Computed density, mean nearest-neighbour distance and minimum direct gap of selected crystals of space group P6_3/mmc

Below are the density, mean nearest-neighbour distance and minimum direct gap of 10 crystals of space group P6_3/mmc. They were calculated, not measured. The method was WC, and the program was SIESTA.

```
crystal	density (g/cm³)	mean nearest-neighbour distance (Å)	minimum direct gap (eV)
CsBr	3.119	3.502	4.6
CaHBr	3.634	2.515	3.4
Li2S	1.817	2.489	3.3
YCuO2	5.041	1.932	2.7
AlCuO2	5.104	1.874	2.6
AlAgO2	6.238	1.971	2.5
ScInO3	5.356	2.084	2.2
GaAgO2	7.177	2.029	1.7
NaNbS2	4.216	2.575	1.4
InAgO2	7.083	2.107	0.9
```

The density ranges from 1.817 g/cm³ for Li2S to 7.177 g/cm³ for GaAgO2. In most pairs of crystals, the one with the larger minimum direct gap has the lower density.

AlAgO2 and NaNbS2 go against this tendency. AlAgO2 has the larger minimum direct gap, 2.5 eV against 1.4 eV. Yet its density is higher, 6.238 g/cm³ against 4.216 g/cm³. The density does not follow one direction in the series AlAgO2 6.238 g/cm³, GaAgO2 7.177 g/cm³, InAgO2 7.083 g/cm³. Only one element is replaced, each time by the next one down its group.